The 15 sheets that contain germanium in the table were treated with MACE-MPA-0+D3(BJ) in MACE 0.3.16, and their mean nearest-neighbour distance, energy above the bulk and layer spacing are given as calculated.

```
crystal         form  mean nearest-neighbour distance (Å)  energy above the bulk (J/m²)  layer spacing (Å)
GeSnSb4Te8  2 layers                               2.9732                          0.49            13.7180
GeSnS4      3 layers                               2.2687                          0.35             5.3980
GeP         2 layers                               2.3584                          0.58             6.2987
SiGe5P6     2 layers                               2.3346                          0.57             6.3578
Cr2SiGeTe6  2 layers                               2.5561                          0.47             6.7871
Y2GeI2      2 layers                               2.9839                          0.33            10.2467
Ge3Sb2O9    2 layers                               1.7922                          0.75             4.8502
GeSnSe4     2 layers                               2.6054                          0.40             5.8706
GeSnBi4Se8  2 layers                               2.8335                          0.36            13.0752
Zn2GeP2Cl2  2 layers                               2.3119                          0.37             5.3898
SiGeP2      3 layers                               2.2975                          0.54             6.4312
CdGeI4      2 layers                               2.9968                          0.21             6.8550
GeSn2Se6    2 layers                               2.6438                          0.38             5.9669
Ge2CO2      5 layers                               1.8626                          0.79             6.2376
Hg2GeO4     2 layers                               1.8574                          0.70             3.0386
```

Crystals with a larger mean nearest-neighbour distance tend to have a larger layer spacing as well. Compared with SiGeP2, GeSnSe4 has a larger mean nearest-neighbour distance (2.6054 Å against 2.2975 Å) but a smaller layer spacing (5.8706 Å against 6.4312 Å), contrary to the trend. Comparing Zn2GeP2Cl2 with Ge2CO2 gives a further deviation, since Zn2GeP2Cl2 combines the larger mean nearest-neighbour distance (2.3119 Å, against 1.8626 Å for Ge2CO2) with the smaller layer spacing (5.3898 Å, against 6.2376 Å).